## Comparing crystals of two elements by density and mean nearest-neighbour distance

This page gives calculated density and mean nearest-neighbour distance for 11 crystals of two elements. The calculations were done in VASP at the PBE+SOC level. The mean atomic mass is simply derived from the formula, so it does not depend on the calculations.

| crystal | mean atomic mass (u) | density (g/cm³) | mean nearest-neighbour distance (Å) |
|---|---|---|---|
| AgW3 (Cu3Au type) | 164.8 | 17.083 | 2.83 |
| AgMo3 (Cu3Au type) | 98.9 | 10.328 | 2.82 |
| NbC (WC type) | 52.5 | 7.495 | 2.28 |
| SnO2 (fluorite) | 50.2 | 7.403 | 2.22 |
| InN (wurtzite) | 64.4 | 6.650 | 2.18 |
| ZrO2 (fluorite) | 41.1 | 6.106 | 2.22 |
| InP (zinc blende) | 72.9 | 4.582 | 2.58 |
| MgSe (rock salt) | 51.6 | 4.112 | 2.75 |
| SiGe (Amm2) | 50.4 | 3.781 | 2.40 |
| SiGe (Imm2) | 50.4 | 3.780 | 2.42 |
| BP (zinc blende) | 20.9 | 2.954 | 1.97 |

The highest density in the table belongs to AgW3 (17.083 g/cm³), the lowest density to BP (2.954 g/cm³). On the whole, the mean atomic mass and the density go up together: a higher mean atomic mass tends to come with a higher density.

InP and SnO2 go the other way. Although the mean atomic mass of InP (72.9 u) is higher than that of SnO2 (50.2 u), the density of InP (4.582 g/cm³) is lower than that of SnO2 (7.403 g/cm³). InP has the heavier atoms, yet it is still the less dense crystal. That comes down to volume: each atom in InP takes up 26.4 Å³, while in SnO2 it takes up 11.3 Å³. The same happens with SiGe (Amm2) and ZrO2. Of the two, SiGe (Amm2) has the higher mean atomic mass (50.4 u vs. 41.1 u), while its density (3.781 g/cm³) is lower than that of ZrO2 (6.106 g/cm³). With a volume per atom of 22.1 Å³ against 11.2 Å³ for ZrO2, the atoms of SiGe (Amm2) are spread out enough to make it the less dense of the two, despite their higher mass.